# Density and Poisson's ratio of crystals that contain carbon

I calculated the density and Poisson's ratio of 12 crystals that contain carbon with SevenNet-l3i5 in SevenNet, and the results are in the table below. The mean atomic mass is given by the formula alone, so it is not a calculated result.

\begin{tabular}{lrrrr}
\hline
crystal & structure & mean atomic mass (u) & density (g/cm³) & Poisson's ratio \\
\hline
Si5SnC6 & Cm & 27.6 & 4.05 & 0.2395 \\
Ti3CN2 & C2/m & 30.6 & 5.17 & 0.2493 \\
Zr5Al2C3 & R-3m & 54.6 & 5.44 & 0.2619 \\
Zr2NbCN2 & Imm2 & 52.6 & 7.20 & 0.2803 \\
Si2Ge3C & I-4m2 & 47.7 & 4.29 & 0.3364 \\
TiCrAsC & R3m & 46.7 & 6.34 & 0.3391 \\
TaSi3Ge2C2 & Pm & 54.3 & 5.75 & 0.3583 \\
NbSiC2 & P3m1 & 36.3 & 4.86 & 0.3618 \\
TaV2C3 & P-6m2 & 53.1 & 7.52 & 0.3801 \\
Cd4CF4 & I4/mmm & 59.7 & 6.94 & 0.3829 \\
Si3Pb4C & P3m1 & 115.6 & 6.70 & 0.3833 \\
TmAg2B2C & I4/mmm & 69.7 & 8.40 & 0.4319 \\
\hline
\end{tabular}

The lowest Poisson's ratio belongs to Si5SnC6, at 0.2395. The highest belongs to TmAg2B2C, at 0.4319. On the whole, the mean atomic mass tends to be higher where the Poisson's ratio is higher. NbSiC2 and Zr5Al2C3 go against this. The Poisson's ratio of NbSiC2 is higher (0.3618 against 0.2619), but its mean atomic mass is lower than that of Zr5Al2C3 (36.3 u against 54.6 u). TaV2C3 and Si3Pb4C are a useful pair here: almost the same Poisson's ratio (0.3801 versus 0.3833), but a clearly different mean atomic mass (53.1 u versus 115.6 u).